Listed here are 9 crystals that contain sulfur together with their density, effective hole mass, minimum optical phonon frequency and formation energy, as calculated in the unnamed code at the r2SCAN level.

\begin{tabular}{lrrrrr}
\hline
crystal & structure & density (g/cm³) & hole mass (mₑ) & min. optical phonon at Γ (cm⁻¹) & formation energy (eV/atom) \\
\hline
ScTlS2 & P6\_3/mmc & 5.61 & 0.3 & 33.32 & -1.62 \\
LaNbS4 & I4\_1/a & 3.97 & 1.1 & 60.46 & -1.60 \\
ZnBeS2 & Pmc2\_1 & 3.41 & 0.6 & 83.17 & -1.09 \\
SiS2 & I-42d & 2.28 & 1.1 & 124.17 & -0.77 \\
ZnCu2SiSeS3 & Cm & 4.41 & 0.6 & 78.10 & -0.64 \\
ZnCu2SiSe2S2 & C2 & 4.73 & 0.5 & 72.94 & -0.58 \\
ZnCuAgGeS4 & I-4 & 4.55 & 0.4 & 57.84 & -0.52 \\
Ga2Cu2Te3S & C2 & 5.68 & 0.2 & 63.37 & -0.41 \\
AuBS2 & P3m1 & 6.96 & 0.7 & -52.95 & 0.07 \\
\hline
\end{tabular}

The minimum optical phonon frequency and the density tend to move in opposite directions across the table. Compare ZnCu2SiSe2S2 and LaNbS4: the density is higher for ZnCu2SiSe2S2 (4.73 g/cm³ as opposed to 3.97 g/cm³), yet the minimum optical phonon frequency of ZnCu2SiSe2S2 is higher, at 72.94 cm⁻¹ against 60.46 cm⁻¹.

Likewise, Ga2Cu2Te3S has a higher density than ZnCuAgGeS4 (5.68 g/cm³ and 4.55 g/cm³ respectively), although its minimum optical phonon frequency, 63.37 cm⁻¹, is higher than the 57.84 cm⁻¹ found for ZnCuAgGeS4. The 3 crystals that contain silicon have a mean minimum optical phonon frequency of 91.74 cm⁻¹. For the remainder the mean is 40.87 cm⁻¹.

Convention used here: a negative phonon frequency is an imaginary one. A structure with such a frequency is not stable in this form. Some of the crystals here exist only on paper, and calculations of this sort cannot show which of them can be made.